**Crystals of the Cu3Au type compared by entropy at 298 K, formation energy and volume per atom**

Using UPET and PET-OMAD-S, I worked out the entropy at 298 K, formation energy and volume per atom of 11 crystals of the Cu3Au type. The results are gathered in the table. The mean atomic mass is not a result of the calculations. I read it off the formula.

| crystal | entropy at 298 K (J/(K·mol of atoms)) | mean atomic mass (u) | formation energy (eV/atom) | volume per atom (Å³) |
|---|---|---|---|---|
| CuIr3 | 37.82 | 160 | 0.20 | 13.6 |
| Ag3Pb | 50.47 | 133 | 0.10 | 19.3 |
| Sr3Ca | 50.62 | 76 | 0.01 | 48.8 |
| LiCu3 | 28.48 | 49 | 0.00 | 11.4 |
| PdPt3 | 38.32 | 173 | -0.04 | 14.8 |
| Cu3Au | 36.34 | 97 | -0.05 | 12.8 |
| CuPd3 | 34.48 | 96 | -0.05 | 13.8 |
| HfZn3 | 39.31 | 94 | -0.19 | 15.8 |
| TiZn3 | 33.99 | 61 | -0.22 | 14.3 |
| ScIn3 | 41.83 | 97 | -0.37 | 22.0 |
| Al3Rh | 28.38 | 46 | -0.49 | 14.2 |

I see a general tendency for the entropy at 298 K to be higher when the volume per atom is larger. It is a tendency, not a law. TiZn3 and CuIr3 break the pattern. With 14.3 Å³, TiZn3 has the larger volume per atom (against 13.6 Å³ for CuIr3), while its entropy at 298 K of 33.99 J/(K·mol of atoms) is lower than the 37.82 J/(K·mol of atoms) of CuIr3.

Al3Rh and Cu3Au also go against the trend. With 14.2 Å³, the volume per atom of Al3Rh is larger than the 12.8 Å³ of Cu3Au, but its entropy at 298 K is lower, at 28.38 J/(K·mol of atoms) compared with 36.34 J/(K·mol of atoms). The entropies at 298 K range from 28.38 J/(K·mol of atoms) for Al3Rh up to 50.62 J/(K·mol of atoms) for Sr3Ca.